## Table of defect formation energy and density of states near the Fermi level for oxygen interstitials

The following entries cover 10 oxygen interstitials. Their defect formation energy and density of states near the Fermi level are calculated values, obtained with PBEsol in VASP.

| crystal | crystal structure | defect | defect formation energy (eV) | DOS within 0.4 eV of the Fermi level (states/eV per atom) |
|---|---|---|---|---|
| Ti2GaC | P6_3/mmc | O interstitial, cell of 33 atoms | -2.800 | 0.4 |
| V2H | I4_1/amd | O interstitial, cell of 25 atoms | -2.879 | 0.6 |
| Hf4TiN5 | I4/mmm | O interstitial, cell of 51 atoms | -0.362 | 0.3 |
| ZrMoN2 | P-6m2 | O interstitial, cell of 33 atoms | -1.269 | 0.4 |
| Ge | I4_1/amd | O interstitial, +0.5% biaxial strain in the (001) plane, cell of 33 atoms | -1.431 | 0.0 |
| CrMo3N4 | P-3m1 | O interstitial, cell of 33 atoms | 1.614 | 0.4 |
| In2BP2N | P3m1 | O interstitial, cell of 25 atoms | -2.784 | 0.1 |
| MoN | P6_3/mmc | O interstitial, −0.8% biaxial strain in the (0001) plane, cell of 33 atoms | 3.103 | 0.4 |
| Zr3NbN4 | Cmmm | O interstitial, cell of 33 atoms | 0.009 | 0.3 |
| ZrTaC2 | P4/mmm | O interstitial, cell of 33 atoms | 1.103 | 0.3 |

- The defect formation energy is highest for the O interstitial in MoN and lowest for the O interstitial in V2H, the two values being 3.103 eV and -2.879 eV.
- No consistent connection between the density of states near the Fermi level and the defect formation energy can be seen among these crystals.
- Among the entries, 3 crystals contain molybdenum. Their mean defect formation energy is 1.149 eV, while that of the others is -1.306 eV.